Results for crystals that contain sulfur: density and mean nearest-neighbour distance

Listed in the table are the density and mean nearest-neighbour distance of 13 crystals that contain sulfur, computed with r2SCAN using the VASP 6.6.1 code. The mean atomic mass was not obtained from the calculations but simply worked out from each formula.

\begin{tabular}{lrrr}
\hline
crystal & density (g/cm³) & mean nearest-neighbour distance (Å) & mean atomic mass (u) \\
\hline
Fe4SeS5 (C2) & 5.45 & 2.2384 & 46 \\
AlGa2InS6 (R3) & 4.16 & 2.4025 & 47 \\
ZrS2 (P2\_1/c) & 4.16 & 2.5469 & 52 \\
RbGaS2 (C2/c) & 3.16 & 2.5879 & 55 \\
BaTiS3 (cubic perovskite) & 4.17 & 2.6097 & 56 \\
TlCu4S3 (P4/mmm) & 6.59 & 2.4426 & 69 \\
WS3 (Cmcm) & 3.09 & 2.1570 & 70 \\
GaCuHg2S4 (I-4) & 6.25 & 2.3630 & 83 \\
GeSn4Te3S2 (I4mm) & 5.70 & 2.7954 & 99 \\
HfPt2TeSe3S2 (Cm) & 7.60 & 2.5013 & 111 \\
Hg6PbS7 (R3m) & 7.10 & 2.5824 & 117 \\
Zn3Hg3Te5S (P3m1) & 6.68 & 2.6541 & 122 \\
HgPb2Te2S (P3m1) & 6.37 & 2.8578 & 150 \\
\hline
\end{tabular}

Crystals with a higher density tend to have a higher mean atomic mass as well, although the trend is not strict. Not every pair follows this pattern. Compare Fe4SeS5 and WS3: Fe4SeS5 has the higher density, 5.45 g/cm³ to 3.09 g/cm³, and still its mean atomic mass, 46 u, is lower than the 70 u of WS3. Even with heavier atoms, WS3 ends up less dense than Fe4SeS5. Its volume per atom is 37.67 Å³, compared with 14.09 Å³ for Fe4SeS5. As density is the ratio of mean atomic mass to volume per atom, the larger volume of WS3 explains the result. We see a further exception when TlCu4S3 is compared with GeSn4Te3S2. Here TlCu4S3 has the higher density, 6.59 g/cm³ against 5.70 g/cm³ for GeSn4Te3S2. Its mean atomic mass, however, is lower: 69 u for TlCu4S3 and 99 u for GeSn4Te3S2. Although the atoms of GeSn4Te3S2 are heavier than those of TlCu4S3, GeSn4Te3S2 is the less dense crystal. This is because each atom occupies more space, 28.99 Å³ compared with 17.47 Å³. Density depends only on mass and volume per atom, so the larger volume more than makes up for the heavier atoms. In density, TlCu4S3 and Zn3Hg3Te5S hardly differ (6.59 g/cm³ and 6.68 g/cm³). In mean atomic mass, on the other hand, they are clearly different (69 u and 122 u). Of all the crystals in the table, HfPt2TeSe3S2 has the highest density, at 7.60 g/cm³, and WS3 the lowest density, at 3.09 g/cm³.